Using SevenNet-0 in SevenNet, I worked out the maximum shift of a host atom and defect formation energy for 13 point defects in crystals that contain oxygen, and these calculated values make up the table below.

| crystal | crystal structure | defect | max. shift of a host atom (Å) | defect formation energy (eV) |
|---|---|---|---|---|
| MgZn5O6 | R3 | O vacancy (site 1 of 4), cell of 23 atoms | 0.280 | 5.01 |
| MgZn2Cd3O6 | P3m1 | O vacancy (site 3 of 6), cell of 35 atoms | 0.323 | 2.61 |
| Cd2SnO4 | Pbam | Cd interstitial, cell of 29 atoms | 0.331 | 2.90 |
| CaIrO3 | Cmcm | O vacancy (5-fold site), cell of 29 atoms | 0.177 | 2.92 |
| BaZrO3 | cubic perovskite | Ba vacancy, cell of 39 atoms | 0.121 | 7.65 |
| RhIrO4 | Cmmm | N interstitial, cell of 25 atoms | 0.969 | 3.47 |
| TaAlN2O | Cc | O interstitial, cell of 41 atoms | 0.336 | 0.13 |
| Ta2O5 | Cmmm | O vacancy (site 2 of 3), −1% biaxial strain in the (001) plane, cell of 27 atoms | 0.154 | 1.79 |
| Si2GeSnO8 | Pm | Si vacancy (site 2 of 2), cell of 47 atoms | 0.324 | 13.70 |
| AlGaIn2O6 | R3 | Ga-on-In antisite (site 1 of 2), cell of 40 atoms | 0.194 | -0.77 |
| Au2O | Pn-3m | Au interstitial, cell of 25 atoms | 1.246 | 2.68 |
| PbTiO3 | P4mm | Ti interstitial, cell of 31 atoms | 0.691 | 0.25 |
| Bi2SeO2 | I4/mmm | Cu interstitial, cell of 26 atoms | 0.361 | 1.05 |

In this table there is no clear relationship between the defect formation energy and the maximum shift of a host atom.